### Calculated minimum direct gaps for crystals that contain arsenic

Below are calculated minimum direct gaps for 12 crystals that contain arsenic. Method: r2SCAN, program: GPAW 26.7.0. All structures come from an earlier relaxation with PBE. The mean atomic mass is simply taken from each formula and isn't part of the calculated results.

| crystal | mean atomic mass (u) | minimum direct gap (eV) |
|---|---|---|
| PbAs2O6 (P-31m) | 50.3 | 3.0 |
| BaCa2AsP (P4mm) | 64.7 | 2.3 |
| Al3Ga2As2P3 (Cm) | 46.3 | 2.1 |
| AlGa2As2P (Imm2) | 57.9 | 1.6 |
| K2SnAs2S6 (P-3) | 49.0 | 1.6 |
| Tl2SnAs2S6 (P-3) | 79.1 | 1.4 |
| Ga3As2P (Imm2) | 65.0 | 1.1 |
| Al4SbAs3 (P-43m) | 56.8 | 1.1 |
| Al3Ga5As8 (P3m1) | 64.3 | 1.0 |
| Ga3AlAs4 (P3m1) | 67.0 | 0.9 |
| GaCuAsBr (I2_12_12_1) | 72.0 | 0.5 |
| AlIn2As3 (P3m1) | 80.2 | 0.5 |

On the whole, minimum direct gap goes down as mean atomic mass goes up: where the mean atomic mass is higher, the minimum direct gap tends to be smaller. This does not hold for BaCa2AsP and Al4SbAs3, though: the mean atomic mass of BaCa2AsP is higher (64.7 u compared with 56.8 u), yet its minimum direct gap is larger than that of Al4SbAs3 (2.3 eV compared with 1.1 eV). BaCa2AsP and Al3Ga5As8 are close in mean atomic mass, 64.7 u against 64.3 u. In minimum direct gap they sit well apart, 2.3 eV against 1.0 eV.